**Density of states near the Fermi level and defect formation energy of point defects in crystals that contain silicon**

The table lists the calculated density of states near the Fermi level and defect formation energy of 20 point defects in crystals that contain silicon, obtained with PBE in the unnamed plane-wave code.

| crystal | crystal structure | defect | DOS within 0.4 eV of the Fermi level (states/eV per atom) | defect formation energy (eV) |
|---|---|---|---|---|
| BaSc4Si3 | P4/mmm | Si interstitial, cell of 33 atoms | 0.64 | −1.25 |
| Ni3IrSi2Ge2 | I4mm | Ir-on-Ni antisite (next to 4 Ge and 2 Si), cell of 32 atoms | 0.26 | 0.12 |
| Si2GeC | Pmn2_1 | Ge-on-C antisite, cell of 32 atoms | 0.17 | 0.59 |
| LiRh2Si2 | P4/mbm | Si vacancy, cell of 29 atoms | 0.27 | 1.04 |
| NiPd2PtSi4 | Pm | Si vacancy (site 3 of 4), cell of 31 atoms | 0.28 | 1.11 |
| Si3Ge2C | Cm | Si vacancy (site 3 of 6), cell of 35 atoms | 0.17 | 1.26 |
| Ti2SiGe | C2/m | Ge vacancy, +2.4% biaxial strain in the (001) plane, cell of 35 atoms | 0.70 | 1.37 |
| Si4GeSn3 | P2 | Ge vacancy, cell of 31 atoms | 0.23 | 1.57 |
| TaSiC2 | P6_3mc | Si-on-C antisite (3-fold site), cell of 32 atoms | 0.35 | 1.71 |
| FeCoSi4 | R-3m | Co vacancy, cell of 23 atoms | 0.55 | 2.07 |
| Si10SnC | Cm | Si vacancy (site 7 of 10), cell of 23 atoms | 0.19 | 2.19 |
| Si3Ge3Sn2 | Pm | Si interstitial, cell of 33 atoms | 0.13 | 2.20 |
| Si3Sn | C2 | Sn vacancy, cell of 31 atoms | 0.22 | 2.28 |
| LaNiSi | I4_1md | La interstitial, cell of 31 atoms | 0.75 | 2.55 |
| Ti3WSi3Ge | Pm | Ti vacancy (next to 2 Ge, 4 Si and 6 Ti), cell of 31 atoms | 0.69 | 2.62 |
| Y2AlSi2 | Immm | Al-on-Y antisite, cell of 35 atoms | 0.43 | 2.82 |
| CoPt3Si4 | Pm | Si interstitial, cell of 33 atoms | 0.29 | 3.11 |
| TaSiAs | P4/nmm | Si-on-Ta antisite, cell of 24 atoms | 0.31 | 4.04 |
| LuRu2Si2 | I4/mmm | Lu vacancy, cell of 24 atoms | 0.50 | 4.53 |
| TaSi5C6 | P3m1 | Si vacancy (site 2 of 5), cell of 47 atoms | 0.21 | 5.38 |

Among these crystals the density of states near the Fermi level is highest for the La interstitial in LaNiSi (0.75 states/eV per atom) and lowest for the Si interstitial in Si3Ge3Sn2 (0.13 states/eV per atom). Here density of states near the Fermi level gives no clear indication of defect formation energy. Each defect is neutral, and its energy assumes that atoms are exchanged with the pure elements.